Net spin moments per atom across crystals of three elements

This page collects 9 crystals of three elements together with their net spin moments per atom, which we calculated with LDA using GPAW. The crystal structures used here had been relaxed beforehand with PBE. Unlike the other columns, the mean atomic mass comes straight from the formula rather than from the calculations.

```
crystal,structure,net moment per atom (μB),mean atomic mass (u)
CaMnSe2,I4_1/amd,0.000,63.24
VCo2Sn,Heusler,0.645,71.88
MoSO,half-Heusler,0.661,48.00
CoRhAs,Pnma,0.000,78.92
KMnS2,C2/c,0.487,39.54
TiCoGe,P31m,0.000,59.81
SrCo2As2,I4/mmm,0.189,71.07
V2ZnSe4,spinel,0.561,69.02
HfFe6Ge6,P6/mmm,0.620,73.03
```

The 4 crystals that contain cobalt have a mean net spin moment per atom of 0.209 μB, while the others average 0.466 μB. The mean atomic mass does not follow the net spin moment per atom in any recognisable pattern across this set.